# Results for films with (11-20) faces: minimum direct gap, ionisation energy and electron affinity

Here we summarize PBE+D3 calculations in SIESTA 5.4.2 of the minimum direct gap, ionisation energy and electron affinity for 16 films with (11-20) faces. Structure relaxation had been done separately, with PBE.

```
crystal             crystal structure   film  minimum direct gap (eV)  ionisation energy (eV)  electron affinity (eV)
Al3As2P(11-20)                   P3m1  6.0 Å                    0.410                     5.2                   4.931
InGaZnO4(11-20)                   R3m  5.0 Å                    1.185                     5.8                   4.675
Ga5As3P2(11-20)                   R3m  6.0 Å                    0.654                     5.1                   4.632
AlInAs2(11-20)                    R3m  6.3 Å                    0.613                     5.1                   4.577
InBSbP(11-20)                    P3m1  5.9 Å                    0.640                     4.7                   4.435
Al2Ga2InSb5(11-20)                R3m  6.7 Å                    0.395                     4.6                   4.427
GaInAsP(11-20)                   P3m1  6.2 Å                    1.473                     5.3                   4.155
Al2InN3(11-20)                   P3m1  9.8 Å                    1.198                     5.1                   3.936
Al4BiSbAs2(11-20)                 R3m  8.5 Å                    1.111                     4.7                   3.850
AlGa3Sb2As2(11-20)               P3m1  8.4 Å                    1.353                     4.9                   3.725
Al2AsP(11-20)                    P3m1  7.9 Å                    1.855                     5.6                   3.708
Al2In3SbAs4(11-20)                R3m  4.3 Å                    1.753                     5.2                   3.473
MgZnO2(11-20)                    P3m1  6.6 Å                    2.336                     5.6                   3.226
Zn2TeS(11-20)                     R3m  4.1 Å                    3.097                     5.7                   2.592
NaGeN(11-20)                   P6_3mc  4.7 Å                    1.325                     3.1                   1.838
Cs3HBr2(11-20)                  P-6m2  7.3 Å                    2.723                     3.1                   0.370
```

In this table, Zn2TeS(11-20) has the largest minimum direct gap, at 3.097 eV, and Al2Ga2InSb5(11-20) the smallest, at 0.395 eV. Crystals with a larger electron affinity mostly have a smaller minimum direct gap, though the trend is not strict. The trend does not hold for InGaZnO4(11-20) and Al2Ga2InSb5(11-20). With 4.675 eV against 4.427 eV, InGaZnO4(11-20) has the larger electron affinity, and still its minimum direct gap, at 1.185 eV, is larger than that of Al2Ga2InSb5(11-20), at 0.395 eV.